## Summary of substitution energy, distance to the site's neighbours and change in volume per atom in nitrogen-doped crystals that contain oxygen

Using SevenNet with SevenNet-0, we computed substitution energy, distance to the site's neighbours and change in volume per atom for 10 nitrogen-doped crystals that contain oxygen. The values follow.

| crystal | crystal structure | defect | substitution energy (eV) | mean distance to neighbours (Å) | change in volume (%) |
|---|---|---|---|---|---|
| YNbSi2O8 | I-4 | N-doped, cell of 24 atoms | 4.434 | 1.78 | 1.260 |
| GeO2 | P4_12_12 | N-doped, cell of 24 atoms | 4.650 | 1.83 | 0.899 |
| LiAlO2 | R-3m | N-doped, −0.75% biaxial strain in the (0001) plane, cell of 28 atoms | 5.488 | 1.99 | 0.669 |
| CuBiTeO | P4/nmm | N-doped, cell of 32 atoms | 2.648 | 2.31 | 0.516 |
| Al2P3H3O9 | P6_3/m | N-doped, cell of 34 atoms | 4.586 | 1.56 | 0.361 |
| Zn3CdO4 | P3m1 | N-doped, cell of 32 atoms | 4.346 | 2.00 | 0.335 |
| LuScSi2O7 | C2 | N-doped, cell of 33 atoms | 5.090 | 1.72 | 0.239 |
| Mg3Zn5O8 | Pm | N-doped, cell of 32 atoms | 4.177 | 1.97 | 0.088 |
| Nb4O5 | P4_2/nmc | N-doped, cell of 36 atoms | 2.795 | 2.15 | 0.025 |
| Ba2ZrNbO6 | P4/mmm | N-doped, cell of 40 atoms | 2.422 | 2.01 | 0.015 |

N-doped LiAlO2 shows the highest substitution energy here (5.488 eV), while N-doped Ba2ZrNbO6 shows the lowest (2.422 eV). Broadly, a crystal with a higher substitution energy has a smaller distance to the site's neighbours.

An exception: N-doped LiAlO2 has the higher substitution energy (5.488 eV against 4.434 eV for N-doped YNbSi2O8) but a larger distance to the site's neighbours (1.99 Å against 1.78 Å). Crystals that contain niobium (3 in all) average 3.217 eV in substitution energy, against 4.426 eV for the remaining ones. All defects are neutral. Their energies refer to atoms exchanged with the pure elements.